Computed formation energy, minimum optical phonon frequency, density and maximum zone-centre phonon frequency without LO shift for crystals that contain phosphorus

This table lists the formation energy, minimum optical phonon frequency, density and maximum zone-centre phonon frequency without LO shift of 7 crystals that contain phosphorus, calculated with rev-vdW-DF2 in VASP 6.6.1.

| crystal | structure | formation energy (eV/atom) | min. optical phonon at Γ (cm⁻¹) | density (g/cm³) | max. phonon at Γ, no LO shift (cm⁻¹) |
|---|---|---|---|---|---|
| P2O3 | Fd-3m | -1.6397 | 94 | 2.20 | 859.22 |
| AlB3PN3 | Imm2 | -0.8434 | -147 | 2.42 | 1240.11 |
| AlPS4 | I222 | -0.6767 | 78 | 2.14 | 564.22 |
| Al2PN | Amm2 | -0.5369 | -227 | 2.71 | 710.94 |
| AlGaSbP | Pmm2 | -0.2668 | 72 | 4.17 | 387.93 |
| AsP5 | Cm | 0.0322 | 87 | 3.17 | 453.43 |
| SiPbSbP | R3m | 0.1316 | 42 | 5.03 | 496.12 |

In most cases, the crystals with a higher formation energy also show a higher density. AlPS4 and P2O3 go against the trend. With -0.6767 eV/atom against -1.6397 eV/atom, AlPS4 has the higher formation energy, yet its density of 2.14 g/cm³ is lower than the 2.20 g/cm³ of P2O3.

Where you see a negative value in the phonon table, read it as an imaginary frequency. Any such mode tells us this form of the structure is not stable.